Point defects in crystals that contain antimony: maximum atomic spin moment and maximum gap near the Fermi level

The table lists the calculated maximum atomic spin moment and maximum gap near the Fermi level of 9 point defects in crystals that contain antimony, obtained with PBE in SIESTA 5.4.2. The crystal structures were relaxed beforehand with PBEsol.

```
crystal     crystal structure                                                                     defect  max. spin moment of an atom (μB)  max. gap near the Fermi level (eV)
MnBiSbTe4                   –                                          Sn-doped, sheet, cell of 28 atoms                               4.4                                 0.2
Ga5Sb2AsP2                 Cm                          Ga-on-Sb antisite (site 2 of 2), cell of 30 atoms                               0.0                                 0.2
BiSbTe3                     –                                                            14.3% Si, sheet                               0.2                                 0.3
RbMnSb                 P4/nmm  H interstitial, −1.5% biaxial strain in the (001) plane, cell of 25 atoms                               4.1                                 0.4
CaLiSb                 P4/nmm   Ca interstitial, +1% biaxial strain in the (001) plane, cell of 25 atoms                               0.0                                 0.8
BaSb2O6                 P-31m                                          Sb interstitial, cell of 28 atoms                               0.3                                 0.8
Sb2S2IBr                    –                                                              25% Se, sheet                               0.3                                 1.5
Li2NbSbO6                  R3                                               Nb vacancy, cell of 39 atoms                               0.6                                 1.9
Na3SbO3                 I-43m                                               Sb vacancy, cell of 27 atoms                               0.8                                 2.3
```

The mean maximum gap near the Fermi level is 1.7 eV for the 3 crystals that contain oxygen and 0.6 eV for the remainder. Maximum gap near the Fermi level and maximum atomic spin moment are not clearly related in these crystals.